### Calculated Fermi velocity and density of states near the Fermi level for crystals that contain lanthanum

For 10 crystals that contain lanthanum, we compute the Fermi velocity and density of states near the Fermi level with LAK, using VASP, and collect the results in the table below. The calculations use crystal structures that we relax beforehand with PBEsol. Unlike the other columns, the mean atomic mass is not a calculated result but follows from the formula.

| crystal | mean Fermi velocity (×10⁵ m/s) | mean atomic mass (u) | DOS within 0.2 eV of the Fermi level (states/eV per atom) |
|---|---|---|---|
| LaTiCoAu (Amm2) | 2.71 | 110.7 | 0.89 |
| LaMg2Mn (P4/mmm) | 4.04 | 60.6 | 0.85 |
| LaTaCoAu (Amm2) | 3.32 | 143.9 | 0.76 |
| LaHfCoAu (Amm2) | 3.63 | 143.3 | 0.73 |
| LaHg2 (P6/mmm) | 5.57 | 180.0 | 0.67 |
| LaMnSi2 (P4/mmm) | 2.80 | 62.5 | 0.66 |
| LaMnAl2 (P4/mmm) | 4.17 | 62.0 | 0.64 |
| LaCu2 (P6/mmm) | 5.71 | 88.7 | 0.57 |
| LaMnGa2 (P4/mmm) | 4.92 | 83.3 | 0.42 |
| LaLuPCl (R3m) | 5.18 | 95.1 | 0.36 |

Crystals with a higher Fermi velocity tend to have a lower density of states near the Fermi level. Compared with LaMnSi2, LaMg2Mn goes against the trend. It has a higher Fermi velocity, 4.04 ×10⁵ m/s instead of 2.80 ×10⁵ m/s, and still its density of states near the Fermi level of 0.85 states/eV per atom is higher than the 0.66 states/eV per atom of LaMnSi2. At 5.71 ×10⁵ m/s, the Fermi velocity of LaCu2 is the highest Fermi velocity in the table. The lowest Fermi velocity belongs to LaTiCoAu, with 2.71 ×10⁵ m/s. The mean Fermi velocity is 3.22 ×10⁵ m/s for the 3 crystals that contain gold, compared with 4.63 ×10⁵ m/s for the rest of the table.